Below are the formation energy and net spin moment per atom of 13 crystals that contain chromium. All values were calculated with PBEsol using SIESTA.

```
crystal        structure  formation energy (eV/atom)  net moment per atom (μB)
Cs3Mn2CrF12         Amm2                       -2.82                       0.6
LiCrO2              C2/m                       -2.23                       0.0
NbCrN2             Fd-3m                       -1.10                       0.5
NbCrMo2N4           P2/m                       -1.00                       0.1
TiCrCN                Cm                       -0.99                       0.0
TiCr3Cu2S8          R-3m                       -0.94                       0.6
NbCrAs2Cl2          P2/m                       -0.59                       0.0
Ta2CrC3            P-3m1                       -0.44                       0.3
Mg4Cr4P4BrCl3       Imm2                       -0.37                       1.0
Mg4Cr4P4Br3Cl       Imm2                       -0.33                       1.0
Cr4C3N             Pm-3m                       -0.15                       0.7
Cr2Te3             P-31c                       -0.12                       1.2
CrTe           NiAs type                        0.06                       1.8
```

The 3 crystals that contain niobium have a mean net spin moment per atom of 0.2 μB, compared with 0.7 μB for the rest. As a rough rule here, the higher the formation energy, the larger the net spin moment per atom. NbCrAs2Cl2 and Cs3Mn2CrF12 go against this. The formation energy of NbCrAs2Cl2 is higher (-0.59 eV/atom versus -2.82 eV/atom), but its net spin moment per atom, 0.0 μB, is smaller than the 0.6 μB of Cs3Mn2CrF12.